Density of states near the Fermi level and net spin moment per atom of crystals that contain zinc

For 8 crystals that contain zinc, the table reports the density of states near the Fermi level and net spin moment per atom, computed at the PBE level in VASP. The geometries used here were obtained from an earlier relaxation with PBEsol.

| crystal | DOS within 0.2 eV of the Fermi level (states/eV per atom) | net moment per atom (μB) |
|---|---|---|
| Zn2CrGe2 (Imm2) | 0.3 | 0.4 |
| Mn2ZnAl (P4/mmm) | 0.7 | 1.3 |
| Mn3Zn2Cd (Cmmm) | 0.8 | 1.5 |
| Mn3Zn (I4/mmm) | 0.9 | 0.5 |
| Mn3ZnO4 (R-3m) | 0.4 | 1.8 |
| Mn3Zn2Au (Cmmm) | 0.8 | 1.6 |
| ZnCo2Sn (P4/mmm) | 0.6 | 0.1 |
| Mn3ZnN (Pm-3m) | 0.8 | 0.8 |

Mn3ZnO4 shows the largest net spin moment per atom in the set, 1.8 μB, while ZnCo2Sn shows the smallest, 0.1 μB. In this table, the net spin moment per atom and the density of states near the Fermi level show no clear relation.